# A table of maximum shift of a host atom, outward shift of the neighbours and defect formation energy for point defects in crystals that contain silicon

We calculated the maximum shift of a host atom, outward shift of the neighbours and defect formation energy of 10 point defects in crystals that contain silicon with PET-MAD-S 1.6, using UPET. The table shows the results.

\begin{tabular}{lrrrrr}
\hline
crystal & crystal structure & defect & max. shift of a host atom (Å) & mean outward shift of neighbours (Å) & defect formation energy (eV) \\
\hline
Si5Ge7Sn2 & Imm2 & Ge-on-Sn antisite, cell of 28 atoms & 0.157 & -0.13 & -0.2 \\
Si4SnC & Imm2 & Si vacancy (site 2 of 4), cell of 29 atoms & 0.503 & -0.32 & 0.2 \\
LaYSi & I4/mmm & Y vacancy, cell of 29 atoms & 0.535 & -0.12 & 0.5 \\
WSiGe & Cm & Si vacancy (next to 5 Ge and 5 W), cell of 35 atoms & 0.240 & -0.04 & 1.2 \\
Ti3MoSi4 & Pmmm & Ti vacancy (site 3 of 3), −1.5\% biaxial strain in the (010) plane, cell of 31 atoms & 0.173 & -0.12 & 1.7 \\
ZrTiSi4 & F222 & Si vacancy (next to 9 Si, 2 Ti and 3 Zr), cell of 35 atoms & 0.081 & -0.01 & 1.8 \\
PtSi & Pnma & Pt vacancy, cell of 31 atoms & 0.225 & -0.10 & 2.0 \\
PdPtSi2 & Pmc2\_1 & Si-on-Pd antisite, −2\% biaxial strain in the (001) plane, cell of 32 atoms & 0.111 & 0.01 & 2.7 \\
Si7Ge & R3m & Si vacancy (site 6 of 7), cell of 31 atoms & 0.816 & 0.18 & 3.4 \\
Hf6AlSiC4 & P-6m2 & Hf vacancy (site 1 of 3), cell of 35 atoms & 0.819 & 0.14 & 4.7 \\
\hline
\end{tabular}

For these crystals, knowing the defect formation energy says little about the maximum shift of a host atom. The maximum shift of a host atom ranges from 0.081 Å for the Si vacancy in ZrTiSi4 to 0.819 Å for the Hf vacancy in Hf6AlSiC4. The defects are neutral, and their energies are given for atoms exchanged with the pure elements.